The table lists 10 crystals that contain lithium with their effective electron mass and band gap. Every value comes from my LDA calculations in VASP 6.6.1. I should mention that the geometries were relaxed beforehand with r2SCAN.

```
crystal,structure,electron mass (mₑ),band gap (eV)
NaLiY2Te4,Cm,0.411,0.742
NaLiY2Se4,Cm,0.442,1.252
LiBiO3,R-3,0.353,1.268
NaLiY2S4,Cm,0.483,1.582
LiGaSe2,I-42d,0.226,1.998
Li2TaNbO6,R-3,0.595,2.733
LiYS2,I-42d,0.815,2.780
Li2PbF6,P321,0.884,3.376
LiTaO3,R-3,2.723,4.390
Li2GeF6,P321,0.795,6.402
```

There is a loose tendency for crystals with a larger effective electron mass to have a larger band gap too. NaLiY2Se4 and LiGaSe2 don't fit the trend. Although NaLiY2Se4 has the larger effective electron mass (0.442 mₑ versus 0.226 mₑ), its band gap is smaller: 1.252 eV against 1.998 eV.

When only one element is replaced by the next one down its group, I see the band gap decrease each time: NaLiY2S4 1.582 eV, NaLiY2Se4 1.252 eV, NaLiY2Te4 0.742 eV. Li2GeF6 comes out on top in band gap at 6.402 eV, while NaLiY2Te4 sits at the bottom with 0.742 eV.